For 17 crystals of two elements, density and volume per atom were calculated with PET-OMat-S using UPET. The results are given below. The mean atomic mass follows directly from the composition and is not a calculation result.

| crystal | structure | mean atomic mass (u) | density (g/cm³) | volume per atom (Å³) |
|---|---|---|---|---|
| MgB6 | Pm-3m | 12.7 | 2.13 | 9.9 |
| Si7C | P3m1 | 26.1 | 2.43 | 17.8 |
| TiO2 | P6_3/mmc | 26.6 | 1.78 | 24.8 |
| Si9Ge | Cm | 32.5 | 2.61 | 20.7 |
| ZnO | P6_3/mmc | 40.7 | 5.68 | 11.9 |
| Si5Ge3 | P-43m | 44.8 | 3.46 | 21.5 |
| AlSe | I4/mmm | 53.0 | 4.31 | 20.4 |
| VCu3 | P4/mmm | 60.4 | 8.22 | 12.2 |
| Co3Mo | Cu3Au type | 68.2 | 9.86 | 11.5 |
| V3W | Fm-3m | 84.2 | 9.92 | 14.1 |
| Ge11Sn5 | P3m1 | 87.0 | 5.19 | 27.8 |
| CdAs2 | I4_122 | 87.4 | 5.45 | 26.6 |
| Si2Pb | P-6m2 | 87.8 | 5.41 | 26.9 |
| ZrNb2 | I4/mmm | 92.3 | 7.71 | 19.9 |
| CuTe | P6_3mc | 95.6 | 6.24 | 25.4 |
| PdSn | CsCl type | 112.6 | 9.81 | 19.0 |
| PtRh | P4/mmm | 149.0 | 16.73 | 14.8 |

Crystals with a higher mean atomic mass tend to have a higher density as well. Si2Pb and VCu3 do not follow this tendency. Si2Pb has the higher mean atomic mass (87.8 u against 60.4 u), but its density is lower (5.41 g/cm³ against 8.22 g/cm³).

The lower density of Si2Pb compared with VCu3 comes from the volume per atom alone. It is 26.9 Å³ in Si2Pb and 12.2 Å³ in VCu3, which more than compensates for the heavier atoms of Si2Pb. The 4 crystals that contain silicon have a mean density of 3.48 g/cm³. For the others the mean is 7.16 g/cm³. The density ranges from 1.78 g/cm³ for TiO2 to 16.73 g/cm³ for PtRh.